Using VASP at the LAK level, the band gap and effective electron mass were computed for 8 crystals of space group R3, and the table below reports them. Before these calculations, the crystal structures had been relaxed with a different method, PBEsol. Unlike the other columns, the mean atomic mass comes from the formula of each crystal rather than from the calculations.

| crystal | band gap (eV) | mean atomic mass (u) | electron mass (mₑ) |
|---|---|---|---|
| Al2GeSnO6 | 1.934 | 34 | 0.75 |
| AlInGeSnO6 | 1.986 | 43 | 1.08 |
| AlFeBi2O6 | 1.998 | 60 | 2.46 |
| LiHfTiBiO6 | 3.187 | 54 | 0.90 |
| ScAlBi2O6 | 3.608 | 59 | 0.55 |
| LiHf2BiO6 | 3.668 | 67 | 0.61 |
| ScAlGaInO6 | 4.075 | 35 | 0.38 |
| Sc2Al3In3O12 | 4.084 | 35 | 0.38 |

For the 3 entries that contain scandium, the effective electron mass averages 0.44 mₑ, compared with 1.16 mₑ for all other entries. The two properties tend to move in opposite directions: where the effective electron mass is larger, the band gap is usually smaller. The tendency does not hold for AlFeBi2O6 and Al2GeSnO6. Here the crystal with the larger effective electron mass is AlFeBi2O6 (2.46 mₑ against 0.75 mₑ), but the band gap of AlFeBi2O6 (1.998 eV) is larger than that of Al2GeSnO6 (1.934 eV). These calculations leave open whether all the crystals can be made, since some of them have so far existed only on paper.